# Calculation of band gaps for crystals that contain magnesium

This table contains 13 crystals that contain magnesium. Their band gaps were computed in Elk 10.4.9 with revPBE. Relaxation of the crystal structures was carried out earlier with PBEsol. The mean atomic mass is included for reference and follows from the formula rather than from the calculations.

```
crystal	band gap (eV)	mean atomic mass (u)
Mg3Hg (Cu3Au type)	0.000	68.4
MgAu (NiAs type)	0.000	110.6
MgCuBi (half-Heusler)	0.000	98.9
Mg2Sn (P6_3/mmc)	0.000	55.8
MgPb2SeS2 (P-3m1)	0.364	97.0
MgSnSeS (R3m)	0.476	63.5
MgZnSeS (R3m)	0.633	50.2
Mg2C (antifluorite)	0.739	20.2
MgCdSeS (R3m)	0.886	61.9
MgCd2SeS2 (P3m1)	1.273	65.4
BaMgS2 (R-3m)	2.052	56.4
SrMgS2 (R-3m)	2.653	44.0
CaMgS2 (R-3m)	2.756	32.1
```

A steady fall of the band gap is found down the group in the series CaMgS2 2.756 eV, SrMgS2 2.653 eV, BaMgS2 2.052 eV. Where the mean atomic mass is higher, the band gap is mostly smaller. Against the trend, a higher mean atomic mass is found for MgCd2SeS2 than for Mg2Sn (65.4 u and 55.8 u), whereas the band gap of MgCd2SeS2 is larger: 1.273 eV, compared with 0.000 eV.